Crystals of space group Pm-3m and their minimum direct gaps

For 12 crystals of space group Pm-3m, we compute the minimum direct gaps with PBE, using FLEUR MaX-R8.1, and collect the results in the table below. The crystal structures come from an earlier relaxation with PBEsol. The formula of each crystal fixes its mean atomic mass, so this column is not a result of the calculations.

| crystal | mean atomic mass (u) | minimum direct gap (eV) |
|---|---|---|
| Mg3AsH3 | 21.55 | 2.3 |
| Ba3GeSe4 | 100.06 | 1.3 |
| Mg3PCl3 | 30.03 | 2.4 |
| MgZn3O4 | 35.56 | 2.6 |
| Sr3PN | 61.57 | 0.5 |
| Sr3GeSe4 | 81.42 | 1.0 |
| Mg3H3N | 12.85 | 3.6 |
| GaAl3N4 | 25.84 | 2.0 |
| Ca3BiP | 72.04 | 0.2 |
| Ca3SbAs | 63.38 | 0.5 |
| Ca3SbN | 51.20 | 0.4 |
| Ca3PCl3 | 36.79 | 1.8 |

Most crystals follow one pattern here: the higher the mean atomic mass, the smaller the minimum direct gap. Compared with Ca3SbN, Ba3GeSe4 goes against the trend. It has a higher mean atomic mass, 100.06 u instead of 51.20 u, and still its minimum direct gap of 1.3 eV is larger than the 0.4 eV of Ca3SbN. The minimum direct gap ranges from 0.2 eV for Ca3BiP up to 3.6 eV for Mg3H3N.